Substitution energy and distance to the site's neighbours of gallium-doped crystals that contain carbon

The 8 gallium-doped crystals that contain carbon in the table are listed with their substitution energy and distance to the site's neighbours. These were obtained from calculations with PBEsol in Quantum ESPRESSO.

```
crystal,crystal structure,defect,substitution energy (eV),mean distance to neighbours (Å)
SiC,wurtzite,"Ga-doped, cell of 36 atoms",2.57,2.00
Si4SnC5,P3m1,"Ga-doped, cell of 30 atoms",2.00,2.04
MoSiC2,P3m1,"Ga-doped, cell of 32 atoms",1.64,2.02
Si2PbC3,P3m1,"Ga-doped, cell of 36 atoms",1.21,2.07
WSiC2,P6_3mc,"Ga-doped, cell of 32 atoms",1.21,2.04
GeC,zinc blende,"Ga-doped, cell of 32 atoms",0.99,2.02
TaNbSi2C4,P3m1,"Ga-doped, cell of 32 atoms",0.80,2.05
NbWSiC,Pmm2,"Ga-doped, cell of 32 atoms",0.41,2.78
```

In most cases, a crystal whose distance to the site's neighbours is larger has a lower substitution energy. Ga-doped Si4SnC5 and Ga-doped GeC run against this tendency. Ga-doped Si4SnC5 has the larger distance to the site's neighbours, 2.04 Å against 2.02 Å, but its substitution energy, 2.00 eV, is higher than the 0.99 eV of Ga-doped GeC.